### Computed shear modulus, volume per atom and bulk modulus for crystals that contain barium

The values in the table below are the shear modulus, volume per atom and bulk modulus of 10 crystals that contain barium, calculated with PET-OMAD-S using UPET. The column with the mean atomic mass needs no calculation, as it is fixed by the formula.

| crystal | shear modulus (GPa) | mean atomic mass (u) | volume per atom (Å³) | bulk modulus (GPa) |
|---|---|---|---|---|
| Ba2CaWO6 (I4/m) | 52.0 | 59 | 14.628 | 117.44 |
| BaGaCuP2 (I-4m2) | 27.7 | 67 | 19.772 | 61.28 |
| BaSrPt2As2 (P-6m2) | 25.4 | 127 | 24.292 | 73.05 |
| Ba4Se3S (Pm-3m) | 21.2 | 102 | 34.497 | 39.72 |
| BaSrCa2Sn2 (Pmn2_1) | 17.7 | 90 | 35.099 | 28.12 |
| BaCl2 (P-62m) | 14.9 | 69 | 28.226 | 36.63 |
| BaSrAl8 (P4/nmm) | 14.0 | 44 | 22.341 | 51.03 |
| BaBr2 (P-62m) | 12.0 | 99 | 32.736 | 30.86 |
| BaSr (CsCl type) | 5.4 | 112 | 55.318 | 9.94 |
| Ba3Sr (Fm-3m) | 5.3 | 125 | 56.226 | 9.02 |

The bulk modulus and the volume per atom broadly run against each other here, so that a higher bulk modulus usually comes with a smaller volume per atom. Not every pair fits, though. BaSrPt2As2 has a bulk modulus of 73.05 GPa and BaGaCuP2 one of 61.28 GPa, so BaSrPt2As2 is the one with the higher bulk modulus, and still its volume per atom of 24.292 Å³ is larger than the 19.772 Å³ of BaGaCuP2.